This table gives calculated minimum direct gaps for 10 crystals of three elements. The calculations used HSE06@PBE and were run in GPAW 26.7.0. Before the calculations, each structure was relaxed with r2SCAN. Mean atomic masses were taken from the formulas rather than calculated.

```
crystal             mean atomic mass (u)  minimum direct gap (eV)
ZnCdTe2 (Cm)                       108.2                     1.62
SrPbO3 (I4/mcm)                     68.6                     0.70
Ga3AlAs4 (Cm)                       67.0                     1.37
AgGaS2 (I-42d)                      60.4                     2.20
NaMgSb (P4/nmm)                     56.4                     1.75
GeSnO4 (I4_1/a)                     42.6                     3.05
K2Zn6O7 (P4_2/mnm)                  38.8                     2.57
Na3AlP2 (Ibam)                      26.3                     2.34
Si3GeO8 (Pmmm)                      23.7                     6.12
BPO4 (I-4)                          17.6                     9.79
```

Crystals with a higher mean atomic mass tend to have a smaller minimum direct gap. Compare GeSnO4 and Na3AlP2. The mean atomic mass is 42.6 u for GeSnO4 and 26.3 u for Na3AlP2, so GeSnO4 has the higher mean atomic mass. Still, its minimum direct gap of 3.05 eV is larger than the 2.34 eV of Na3AlP2. The largest minimum direct gap belongs to BPO4 (9.79 eV), the smallest minimum direct gap to SrPbO3 (0.70 eV).